Calculations with r2SCAN in VASP 6.6.1 yield the formation energy and mean nearest-neighbour distance of 11 crystals of two elements, which the table collects. Unlike the other columns, the mean atomic mass is taken from the formula, not from the calculations.

| crystal | formation energy (eV/atom) | mean nearest-neighbour distance (Å) | mean atomic mass (u) |
|---|---|---|---|
| CdSb (P4/mmm) | 0.120 | 2.935 | 117.1 |
| NaAu5 (P6/mmm) | -0.221 | 2.863 | 168.0 |
| GaAu2 (I4/mmm) | -0.073 | 2.787 | 154.6 |
| TaMo (R-3m) | -0.115 | 2.758 | 138.4 |
| AlCu7 (P-6m2) | -0.098 | 2.547 | 59.0 |
| InFe5 (Cmmm) | 0.106 | 2.503 | 65.7 |
| WSe3 (ReO3 type) | 0.220 | 2.453 | 105.2 |
| Si3As4 (P-43m) | -0.053 | 2.398 | 54.8 |
| Si5Ge (P2_1/m) | 0.009 | 2.358 | 35.5 |
| Ni3S4 (Fd-3m) | -0.490 | 2.197 | 43.5 |
| Si9C (I-4) | 0.054 | 2.134 | 26.5 |

With 2.935 Å, CdSb has the largest mean nearest-neighbour distance of all, while the mean nearest-neighbour distance of Si9C, 2.134 Å, is the smallest in the table. A larger mean nearest-neighbour distance is, for the most part, accompanied by a higher mean atomic mass. Compare CdSb and GaAu2: the first has the larger mean nearest-neighbour distance, 2.935 Å against 2.787 Å, but its mean atomic mass is lower, 117.1 u against 154.6 u. The comparison of AlCu7 with WSe3 gives one more exception. The mean nearest-neighbour distance is larger for AlCu7 (2.547 Å) than for WSe3 (2.453 Å), whereas AlCu7's mean atomic mass of 59.0 u is lower than the 105.2 u found for WSe3.